This table covers 10 crystals that contain nitrogen. Their minimum direct gaps were obtained from calculations with PBEsol in Quantum ESPRESSO 7.5. The mean atomic mass is determined by the formula and is independent of the calculations.

```
crystal   structure  mean atomic mass (u)  minimum direct gap (eV)
Mg2NF      I4_1/amd                  20.4                      2.3
GaAl3N4      Pmn2_1                  25.8                      3.3
ScGa2BN4         Cm                  31.4                      2.2
Mg3AsN         Pnma                  32.4                      1.5
YScAlN3        Amm2                  33.8                      0.4
Al4As2PN        I-4                  37.8                      0.9
NbNO         I4_1md                  41.0                      1.4
NaAuC2N2        R-3                  45.3                      1.2
Sb3N5          Cmcm                  54.4                      0.4
Sb4N3F3        C2/m                  58.6                      0.3
```

Where the minimum direct gap is larger, the mean atomic mass is usually lower. Take NaAuC2N2 and YScAlN3. The minimum direct gap of NaAuC2N2 is larger, 1.2 eV against 0.4 eV, but its mean atomic mass, 45.3 u, is higher than that of YScAlN3, 33.8 u.

The results say nothing about whether all of these crystals can be produced, and some are purely hypothetical.